### Crystals that contain mercury and their calculated volume per atom and density

The volume per atom and density given below for 12 crystals that contain mercury come from calculations with PBEsol in GPAW. The column of mean atomic masses is derived from the formulas, not from the calculations.

```
crystal,volume per atom (Å³),mean atomic mass (u),density (g/cm³)
Sr2HgBi2 (Ibam),34.781,158.76,7.580
CdHg2Te3 (Cm),34.306,149.40,7.231
CsHgBr3 (cubic perovskite),34.178,114.64,5.579
Cd4Hg4Te7Se (P3m1),33.488,139.01,6.893
Hg4Pb2Te3S3 (P3m1),33.088,141.31,7.092
ZnCdHgTe3 (Imm2),31.954,126.86,6.593
HgPbSeS (P3m1),31.735,129.71,6.787
Zn2CdHgSe4 (P3m1),25.349,94.96,6.220
GaCuHg2Se3S (P1),24.236,100.43,6.881
LiGa3Hg3Bi (P4mm),21.447,128.36,9.938
ZnHgSeO (P3m1),18.774,90.23,7.981
ZnHgSi2B4C2 (Pm),12.911,38.94,5.008
```

The volume per atom tends to follow the mean atomic mass, being larger for most crystals whose mean atomic mass is higher. HgPbSeS and CsHgBr3 run against this tendency. Although the mean atomic mass of HgPbSeS is higher, 129.71 u as against 114.64 u, its volume per atom (31.735 Å³) is smaller than that of CsHgBr3 (34.178 Å³). The same holds for LiGa3Hg3Bi relative to Zn2CdHgSe4, where the mean atomic mass is higher for LiGa3Hg3Bi (128.36 u versus 94.96 u) while the volume per atom is smaller for LiGa3Hg3Bi, at 21.447 Å³ against 25.349 Å³. The 4 crystals that contain zinc have a mean volume per atom of 22.247 Å³, compared with 30.907 Å³ for the others.